Calculations with LDA in Quantum ESPRESSO 7.5 were carried out for 8 crystals of space group Pmm2 that contain arsenic, and the resulting lattice parameters a are tabulated below. No calculation is needed for the mean atomic mass, which is determined by the formula of each crystal.

| crystal | mean atomic mass (u) | a (Å) |
|---|---|---|
| In4As3N | 87.26 | 4.05 |
| BAsC2 | 27.44 | 2.91 |
| AlGaSbAs | 73.35 | 4.13 |
| GaBSbAs | 69.30 | 3.75 |
| In6Sb2As3P | 99.02 | 4.35 |
| In4SbAs3 | 100.73 | 4.33 |
| In4As3P | 89.38 | 4.23 |
| Al6Sb2As3P | 55.10 | 4.08 |

The largest lattice parameter a in the table is found for In6Sb2As3P, at 4.35 Å, and the smallest lattice parameter a for BAsC2, at 2.91 Å. Crystals with a larger lattice parameter a are generally found to have a higher mean atomic mass as well, although the trend is not followed in every case. Exceptions do occur. For AlGaSbAs, a lattice parameter a of 4.13 Å is found together with a mean atomic mass of 73.35 u, and for In4As3N, a lattice parameter a of 4.05 Å together with a mean atomic mass of 87.26 u. Thus AlGaSbAs has the larger lattice parameter a, but its mean atomic mass is lower. If In4As3N is compared with Al6Sb2As3P, the values of lattice parameter a, 4.05 Å and 4.08 Å, are seen to be close, while those of mean atomic mass, 87.26 u and 55.10 u, are not. A mean lattice parameter a of 4.24 Å is obtained for the 4 crystals that contain indium, and one of 3.72 Å for the rest.